Listed below are work function and density of states near the Fermi level for 7 films that contain lithium. None of the values is measured, since all come from r2SCAN calculations in the unnamed plane-wave code. The atomic positions and cell shapes had been optimised with PBEsol in advance.

```
crystal               crystal structure                     film  work function (eV)  DOS within 0.2 eV of the Fermi level (states/eV per atom)
LiSc(100)                        P4/nmm                    4.8 Å               2.922                                                      1.027
LiIn2Ru(110)                    Heusler                   11.4 Å               4.229                                                      0.529
Li6ZnAg(10-10)                     R-3m                    3.9 Å               2.601                                                      0.426
Li3Zn2Ag5(110)                        –  11 Å, Zn at the surface               4.274                                                      0.339
LiAg(110)                             –  11 Å, Li at the surface               3.456                                                      0.290
Li10V3Cr2Al5O20(100)                  –  10 Å, Cr at the surface               3.576                                                      0.246
Sr2LiGe3(010)                      Pnnm                   17.6 Å               2.435                                                      0.178
```

No systematic trend links the density of states near the Fermi level to the work function in this set. At 1.027 states/eV per atom, the density of states near the Fermi level of LiSc(100) is the highest in the set. At 0.178 states/eV per atom, that of Sr2LiGe3(010) is the lowest.